The surface energy, mean nearest-neighbour distance and density of states near the Fermi level shown here for 6 films that contain bismuth were not measured but calculated, with WC as implemented in SIESTA.

| crystal | crystal structure | film | surface energy (J/m²) | mean nearest-neighbour distance (Å) | DOS within 0.2 eV of the Fermi level (states/eV per atom) |
|---|---|---|---|---|---|
| Cd2Ag3BiO6(010) | C2/m | 10.1 Å | 0.6 | 2.1021 | 0.3 |
| CuBi(11-20) | NiAs type | 8.8 Å | 0.8 | 2.6369 | 0.4 |
| GaBi(110) | zinc blende | 6.8 Å | 0.4 | 2.7604 | 0.1 |
| MnBi(10-10) | NiAs type | 11.2 Å | 0.9 | 2.8001 | 0.5 |
| LuScBiSb(11-20) | R3m | 8.6 Å | 1.1 | 2.9074 | 0.3 |
| InBi(110) | zinc blende | 7.3 Å | 0.4 | 2.9300 | 0.1 |

A tendency was apparent for the surface energy to be higher in crystals whose density of states near the Fermi level was higher. An exception to this tendency was CuBi(11-20): its density of states near the Fermi level was higher than that of LuScBiSb(11-20) (0.4 states/eV per atom against 0.3 states/eV per atom), yet its surface energy was lower (0.8 J/m² against 1.1 J/m²).